For this exercise, the volume per atom and density of 11 crystals of three elements were calculated with PBE, using the unnamed plane-wave code, and collected in the table below. The mean atomic mass needed no calculation of the kind described above, since it followed from the formula alone.

| crystal | structure | volume per atom (Å³) | density (g/cm³) | mean atomic mass (u) |
|---|---|---|---|---|
| FePdB2 | Pmn2_1 | 9.1 | 8.4 | 46 |
| ZrNbB4 | Pmmm | 9.8 | 6.5 | 38 |
| Ga2Ni6P | P-62m | 11.8 | 8.2 | 58 |
| NbInO4 | Pban | 11.9 | 6.3 | 45 |
| LuTaO4 | Pnc2 | 12.8 | 9.1 | 70 |
| CoNi3Si8 | Pmmm | 13.2 | 4.8 | 38 |
| LiTe2O6 | Fd-3m | 15.9 | 4.2 | 40 |
| In8AsN7 | Cm | 17.4 | 6.5 | 68 |
| Ni3Pb2S2 | R-3m | 18.4 | 8.4 | 94 |
| In7As6P | R3m | 29.1 | 5.2 | 92 |
| SiGe5Sb8 | Pm | 34.3 | 4.7 | 98 |

The volume per atom was largest for SiGe5Sb8 and smallest for FePdB2, with values of 34.3 Å³ and 9.1 Å³. Crystals with a larger volume per atom mostly had a higher mean atomic mass as well, though the tendency was not strict. For CoNi3Si8 compared with FePdB2, the tendency was reversed. The volume per atom was 13.2 Å³ against 9.1 Å³, while the mean atomic mass was 38 u against 46 u, so CoNi3Si8 had the larger volume per atom and still the lower mean atomic mass.